Calculated density, Debye temperature and shear modulus of crystals of space group C2/m

Calculations with MACE-MPA-0 in MACE give the density, Debye temperature and shear modulus for each of the 18 crystals of space group C2/m in the table.

```
crystal      density (g/cm³)  elastic Debye temperature (K)  shear modulus (GPa)
YCu3Au2O6              6.946                          201.9                15.34
ZrHfTi4N6              7.210                          646.5               131.04
IrRu3O8                7.845                          475.8                78.33
Sc4GeO8                3.943                          527.5                52.91
Al2NiS4                3.417                          298.4                17.55
Co3Ni3Pt2             12.446                          425.2               109.32
Hf2Ta3O10             11.059                          415.2                81.68
NaLa3Au2O6             6.486                          251.4                26.83
Zn2NiPt3              15.134                          288.8                66.17
MgZn6O7                6.200                          517.2                69.66
Ta2Mo3                12.931                          359.6                97.45
Hf2TaNbC4             11.915                          612.1               213.24
Al6PtRu5               8.747                          526.8               126.74
FeNi2Pt               12.166                          366.4                79.33
LuYSi2O7               4.990                          504.1                63.52
Hf4Al6CuAu             9.166                          387.9                83.86
Ge7TeSe6               5.659                          277.8                32.40
Ge3SnTe2Se2            5.994                          234.5                25.90
```

Of the crystals in the table, Zn2NiPt3 has the highest density (15.134 g/cm³) and Al2NiS4 has the lowest density (3.417 g/cm³). As a tendency, a higher density goes with a higher shear modulus. A few crystals may depart from it. An exception can be seen in Zn2NiPt3 and ZrHfTi4N6. With a density of 15.134 g/cm³ against 7.210 g/cm³, Zn2NiPt3 has the higher density, and still its shear modulus is lower: 66.17 GPa against 131.04 GPa for ZrHfTi4N6.